## Data for crystals of two elements: calculated mean nearest-neighbour distance, minimum optical phonon frequency and Fermi velocity

The table below lists the mean nearest-neighbour distance, minimum optical phonon frequency and Fermi velocity of 15 crystals of two elements. All values were calculated with PBEsol in VASP.

| crystal | mean nearest-neighbour distance (Å) | min. optical phonon at Γ (cm⁻¹) | mean Fermi velocity (×10⁵ m/s) |
|---|---|---|---|
| MnBe3 (Cu3Au type) | 2.281 | 478.39 | 3.205 |
| MnFe (WC type) | 2.399 | 213.34 | 3.491 |
| CoRh (Cmcm) | 2.412 | 138.84 | 2.072 |
| Fe3Rh (Fm-3m) | 2.508 | 219.48 | 2.840 |
| Ti2Ni (P-3m1) | 2.564 | 105.95 | 3.142 |
| Sr2N (R-3m) | 2.582 | 101.43 | 4.587 |
| Al2Mo (P4/mmm) | 2.646 | 156.52 | 4.285 |
| NbCu3 (Cu3Au type) | 2.667 | 89.03 | 2.037 |
| FeIr3 (Cu3Au type) | 2.669 | 96.57 | 2.868 |
| MnPt (P4/mmm) | 2.678 | 181.56 | 4.972 |
| NbPd2 (Immm) | 2.776 | 136.88 | 5.613 |
| CdAg2 (I4/mmm) | 2.838 | 126.48 | 13.588 |
| ZnGa3 (Cu3Au type) | 2.871 | 76.52 | 15.397 |
| CdAu3 (Cu3Au type) | 2.916 | 74.76 | 11.807 |
| In2Se (I4/mmm) | 3.110 | 66.68 | 5.686 |

The mean nearest-neighbour distance and the Fermi velocity tend to go together here. Where the mean nearest-neighbour distance is larger, the Fermi velocity is mostly higher as well. One exception is NbCu3. Its mean nearest-neighbour distance is larger than that of MnFe (2.667 Å against 2.399 Å), yet its Fermi velocity is lower (2.037 ×10⁵ m/s against 3.491 ×10⁵ m/s).

Another case that does not follow the tendency involves Fe3Rh and MnBe3. With 2.508 Å, the mean nearest-neighbour distance of Fe3Rh is larger than the 2.281 Å of MnBe3, while the Fermi velocity of Fe3Rh is lower, 2.840 ×10⁵ m/s against 3.205 ×10⁵ m/s. Of the crystals listed, ZnGa3 has the highest Fermi velocity, at 15.397 ×10⁵ m/s, and NbCu3 has the lowest Fermi velocity, at 2.037 ×10⁵ m/s.